## Substitution energy and maximum gap near the Fermi level across point defects in crystals that contain titanium

We worked through 7 point defects in crystals that contain titanium in GPAW 26.7.0, computing the substitution energy and maximum gap near the Fermi level of each with PBEsol, and the results went into the table below.

| crystal | crystal structure | defect | substitution energy (eV) | max. gap near the Fermi level (eV) |
|---|---|---|---|---|
| SrTiO3 | cubic perovskite | Ta-doped, cell of 40 atoms | 0.580 | 2.0 |
| BaSrTi2O6 | Cm | Sc-doped, cell of 30 atoms | 1.435 | 2.2 |
| TiNiSn | half-Heusler | Zr-doped, cell of 24 atoms | −0.341 | 0.5 |
| TiSiC2 | R3m | Hf-doped, −1% biaxial strain in the (0001) plane, cell of 64 atoms | 0.386 | 1.2 |
| ZrTi3O8 | Cm | Cl-doped, cell of 36 atoms | 2.972 | 2.5 |
| TiSi2C3 | P3m1 | Zr-doped, cell of 48 atoms | 0.570 | 1.0 |
| HfTi3O8 | Immm | Nb-doped, cell of 36 atoms | 1.275 | 2.2 |

Cl-doped ZrTi3O8 stood out with the largest maximum gap near the Fermi level of the set, 2.5 eV, and Zr-doped TiNiSn with the smallest maximum gap near the Fermi level, 0.5 eV. As a tendency rather than a strict rule, the crystals with the larger maximum gaps near the Fermi level also had the higher substitution energies.

An exception we marked was Hf-doped TiSiC2. Its maximum gap near the Fermi level of 1.2 eV was larger than the 1.0 eV of Zr-doped TiSi2C3, but its substitution energy of 0.386 eV came out lower than the 0.570 eV of Zr-doped TiSi2C3. The 4 crystals that contain oxygen had a mean maximum gap near the Fermi level of 2.2 eV, compared with 0.9 eV for the others. All defects were taken as neutral, with energies referred to atoms exchanged with the pure elements.